The table holds 18 crystals of space group Imm2 that contain selenium. It lists their density and mean nearest-neighbour distance. GPAW was used to compute these with PBE. The mean atomic mass is a property of the formula. The calculations do not produce it.

```
crystal      density (g/cm³)  mean atomic mass (u)  mean nearest-neighbour distance (Å)
SnPb4SeS4               7.05                   115                                 2.96
GeSb2Te3Se              5.73                   111                                 2.79
BaZrAu2Se4              6.12                   117                                 2.67
BeCd2SeS2               4.61                    63                                 2.29
Ga2SeS2                 3.91                    57                                 2.36
Zn2CdSeS2               4.64                    64                                 2.42
In2Se3                  5.00                    93                                 2.59
Cd3TeSe2                5.46                   104                                 2.71
Zn3TeSe2                5.26                    80                                 2.51
Sn3TeSeS                5.72                    99                                 2.92
Sc2GeTe2Se2             5.15                    82                                 2.72
Sn2Pb6SeS7              6.87                   112                                 2.91
Cd2HgSeS2               5.73                    95                                 2.59
GeBi2Te2Se2             6.61                   129                                 2.78
SnBi2Se2S               7.35                   121                                 2.99
Zn3SeO2                 5.55                    51                                 2.08
Sn2Pb6Se7S              7.34                   129                                 2.98
Cd5Te2Se3               5.48                   105                                 2.71
```

The density mostly grows with the mean atomic mass. A few crystals may break this pattern. Compare In2Se3 with Zn3SeO2. The mean atomic mass is higher for In2Se3, at 93 u against 51 u. The density of In2Se3, 5.00 g/cm³, is nevertheless lower than that of Zn3SeO2, 5.55 g/cm³. Density is mean atomic mass over volume per atom. The atoms of In2Se3 are heavier than those of Zn3SeO2. But they take up more room, 30.963 Å³ against 15.315 Å³. The larger volume wins. Hence In2Se3 is the less dense crystal. Cd5Te2Se3 and Cd2HgSeS2 likewise go against the tendency. The mean atomic mass of Cd5Te2Se3 (105 u) is higher than that of Cd2HgSeS2 (95 u). Even so, the density of Cd5Te2Se3 (5.48 g/cm³) is lower than that of Cd2HgSeS2 (5.73 g/cm³). Compare Cd5Te2Se3 with Cd2HgSeS2. Each atom of Cd5Te2Se3 occupies 31.947 Å³. Each atom of Cd2HgSeS2 occupies 27.464 Å³. This difference more than makes up for the heavier atoms of Cd5Te2Se3. It is the reason Cd5Te2Se3 is less dense. SnBi2Se2S has the highest density in the table, at 7.35 g/cm³. Ga2SeS2 has the lowest, at 3.91 g/cm³. Split the table by whether the crystals contain lead. The 3 that do have a mean density of 7.09 g/cm³. The rest have 5.49 g/cm³.

Not all of these crystals are known to be makeable. Calculations like these cannot decide that. Some exist only on paper.